**Point defects in crystals that contain indium: outward shift of the neighbours, defect formation energy and maximum shift of a host atom**

For 7 point defects in crystals that contain indium the calculated outward shift of the neighbours, defect formation energy and maximum shift of a host atom are given below. The calculations used PBE and were run in the unnamed code.

```
crystal	crystal structure	defect	mean outward shift of neighbours (Å)	defect formation energy (eV)	max. shift of a host atom (Å)
AlIn2N3	Cmc2_1	Al vacancy, cell of 23 atoms	0.31	8.62	0.331
Y2Sc3InN6	Pm	Y vacancy (site 1 of 2), cell of 35 atoms	0.17	8.42	0.363
BaSrIn2O5	Cc	In vacancy (4-fold site), cell of 35 atoms	0.53	6.71	1.288
GaInCu2Te4	I-4	Cu-on-Te antisite, cell of 32 atoms	-0.13	2.44	0.542
In3Sb2As	C222_1	Sb-on-As antisite, cell of 24 atoms	0.13	0.25	0.133
Al3InSb2P2	Cm	P-on-Sb antisite (next to 4 Al), cell of 32 atoms	-0.21	-0.57	0.234
AlGaIn2N4	I-4	Al-on-Ga antisite, cell of 32 atoms	-0.06	-1.82	0.057
```

The In vacancy in BaSrIn2O5 has the largest outward shift of the neighbours here, at 0.53 Å, and the P-on-Sb antisite in Al3InSb2P2 the smallest, at −0.21 Å. There is a tendency for defect formation energy and outward shift of the neighbours to go up together, with some exceptions. The Al vacancy in AlIn2N3 and the In vacancy in BaSrIn2O5 go against this tendency. The Al vacancy in AlIn2N3 has the higher defect formation energy (8.62 eV against 6.71 eV), yet its outward shift of the neighbours is smaller (0.31 Å against 0.53 Å).